# Shear modulus, density and longitudinal speed of sound for a set of crystals of space group P-3m1 that contain aluminium

Data: shear modulus, density and longitudinal speed of sound of 6 crystals of space group P-3m1 that contain aluminium, each value calculated in the unnamed plane-wave code with HSE06.

```
crystal,shear modulus (GPa),density (g/cm³),longitudinal speed of sound (km/s)
TiAlWC,136.46,8.44,6.56
AlCo2Ge2,73.09,7.41,5.85
AlGa2Co2,74.15,7.15,5.98
AlAg,28.00,6.60,4.32
Al3Co2,83.92,5.02,7.31
Y3Mg2Al,35.72,3.65,5.22
```

- Crystals with a higher longitudinal speed of sound mostly have a higher shear modulus as well.
- Al3Co2 and TiAlWC run against this tendency. Al3Co2 has the higher longitudinal speed of sound, 7.31 km/s against 6.56 km/s, but its shear modulus, 83.92 GPa, is lower than the 136.46 GPa of TiAlWC.
- The highest shear modulus belongs to TiAlWC (136.46 GPa), the lowest shear modulus to AlAg (28.00 GPa).